### Crystals of space group P3 that contain germanium: mean nearest-neighbour distance, density, maximum zone-centre phonon frequency without LO shift and minimum optical phonon frequency

The table below lists the mean nearest-neighbour distance, density, maximum zone-centre phonon frequency without LO shift and minimum optical phonon frequency of 8 crystals of space group P3 that contain germanium, calculated with PET-OMAD-S in UPET.

```
crystal	mean nearest-neighbour distance (Å)	density (g/cm³)	max. phonon at Γ, no LO shift (cm⁻¹)	min. optical phonon at Γ (cm⁻¹)
Ge7Pb5	2.6141	7.12	229.9	22.9
Si3Ge3N8	1.7622	4.29	960.9	136.4
Si5Ge7	2.3840	4.18	458.1	66.8
WSi2GeO8	1.6561	3.29	1078.8	-68.9
HfSi2GeO8	1.6567	3.21	1165.4	-41.1
Si2GeSnO8	1.6556	2.91	1164.3	-69.3
ZrSi2GeO8	1.6590	2.56	1159.7	-42.3
TiSi2GeO8	1.6460	2.35	1168.0	-38.1
```

Of the crystals in the table, Ge7Pb5 has the largest mean nearest-neighbour distance (2.6141 Å) and TiSi2GeO8 the smallest (1.6460 Å). The maximum zone-centre phonon frequency without LO shift and the mean nearest-neighbour distance tend to move in opposite directions: crystals with a higher maximum zone-centre phonon frequency without LO shift mostly show a smaller mean nearest-neighbour distance.

Compared with WSi2GeO8, HfSi2GeO8 has the higher maximum zone-centre phonon frequency without LO shift (1165.4 cm⁻¹ against 1078.8 cm⁻¹) and nevertheless the larger mean nearest-neighbour distance (1.6567 Å against 1.6561 Å), contrary to the tendency. In the sequence TiSi2GeO8 1.6460 Å, ZrSi2GeO8 1.6590 Å, HfSi2GeO8 1.6567 Å, where only one element changes down a group, the mean nearest-neighbour distance rises at some steps and falls at others. By convention, imaginary phonon frequencies are reported in the table as negative numbers. Any such value signifies that the structure is unstable in this form. Calculations of this kind do not establish whether all of these crystals can be synthesised, and some of them exist only on paper.